The table below lists the effective electron mass and volume per atom of 7 crystals of space group C2, all calculated with PBE in the unnamed plane-wave code.

| crystal | electron mass (mₑ) | volume per atom (Å³) |
|---|---|---|
| Si4Se7S | 0.55 | 26.955 |
| YSc2Al2GaN6 | 0.42 | 10.891 |
| SrCaAg4O4 | 0.95 | 18.904 |
| LuTaO4 | 2.09 | 12.885 |
| NaLi3Al4O8 | 0.46 | 11.351 |
| Sc4AlInN6 | 0.42 | 11.277 |
| SiGeO4 | 0.59 | 16.133 |

Averaged over the 3 crystals that contain aluminium, the effective electron mass is 0.43 mₑ. For the remaining crystals the average is 1.04 mₑ. Compare the effective electron mass with the volume per atom: where one is larger, the other is usually larger too. A counterexample is found in LuTaO4 and Si4Se7S: 2.09 mₑ against 0.55 mₑ in effective electron mass, so LuTaO4 has the larger effective electron mass, but 12.885 Å³ against 26.955 Å³ in volume per atom, so its volume per atom is smaller.

With PBE, volumes are usually a little larger than measured, so the densities are a little too low.